### Crystals of two elements: density of states near the Fermi level, mean nearest-neighbour distance and density

We calculated the density of states near the Fermi level, mean nearest-neighbour distance and density of 11 crystals of two elements with r2SCAN in GPAW 26.7.0, and the table summarizes the results. Keep in mind that the mean atomic mass is taken from the formula and is not an outcome of the calculations.

| crystal | DOS within 0.2 eV of the Fermi level (states/eV per atom) | mean nearest-neighbour distance (Å) | mean atomic mass (u) | density (g/cm³) |
|---|---|---|---|---|
| NbC (NiAs type) | 0.413 | 2.2380 | 52.5 | 7.78 |
| Hf3As4 (C2/m) | 0.168 | 2.6608 | 119.3 | 8.88 |
| LiBi (P4/mmm) | 0.317 | 3.2021 | 108.0 | 7.46 |
| Cr2B (I4/mcm) | 0.747 | 2.1635 | 38.3 | 6.86 |
| SiGe (rock salt) | 0.417 | 2.6041 | 50.4 | 4.74 |
| InCo2 (P6_3/mmc) | 0.920 | 2.5509 | 77.6 | 8.96 |
| Au5Sn (F-43m) | 0.517 | 2.9255 | 183.9 | 15.24 |
| YHg2 (P6/mmm) | 0.596 | 2.9807 | 163.4 | 11.29 |
| ZnSe (rock salt) | 0.261 | 2.6589 | 72.2 | 6.38 |
| TiV2 (cubic Laves) | 2.756 | 2.6574 | 49.9 | 5.54 |
| NbW (R-3m) | 1.065 | 2.8042 | 138.4 | 13.23 |

Crystals with a higher mean atomic mass mostly have a larger mean nearest-neighbour distance as well, though this is a tendency and not a strict rule. Compare NbC with TiV2. Although NbC has the higher mean atomic mass (52.5 u versus 49.9 u), its mean nearest-neighbour distance of 2.2380 Å is smaller than the 2.6574 Å of TiV2. The mean nearest-neighbour distance ranges from 2.1635 Å for Cr2B to 3.2021 Å for LiBi.